### Computed density, formation energy and mean nearest-neighbour distance for a set of crystals of space group Cm

Listed below are 9 crystals of space group Cm together with their density, formation energy and mean nearest-neighbour distance, as calculated with PBEsol in the unnamed code. Unlike the other columns, the mean atomic mass is not calculated but read off from the formula.

```
crystal	mean atomic mass (u)	density (g/cm³)	formation energy (eV/atom)	mean nearest-neighbour distance (Å)
Al2HgSn	93.3	7.410	0.08	2.81
GaIn7Sb7As	112.5	5.671	-0.08	2.73
In7Sb4As3	108.3	5.665	-0.11	2.70
Zn2HgSn	112.5	9.307	0.10	2.70
ZnCdSe2	83.9	5.548	-0.60	2.49
Sr5Cr5Si6	54.2	3.786	0.03	2.45
HfMn5As4	75.3	8.634	-0.30	2.44
Zn4TeSe2S	72.4	5.260	-0.61	2.40
Zr8C3N5	52.2	7.137	-1.59	2.28
```

As a rule, crystals with a larger mean nearest-neighbour distance also tend to have a higher formation energy, though the tendency is not strict. One exception is In7Sb4As3: its mean nearest-neighbour distance of 2.70 Å is larger than that of Sr5Cr5Si6 (2.45 Å), but its formation energy, -0.11 eV/atom, is lower than the 0.03 eV/atom of Sr5Cr5Si6. Of the crystals in the table, Zn2HgSn has the highest formation energy, at 0.10 eV/atom, and Zr8C3N5 the lowest, at -1.59 eV/atom.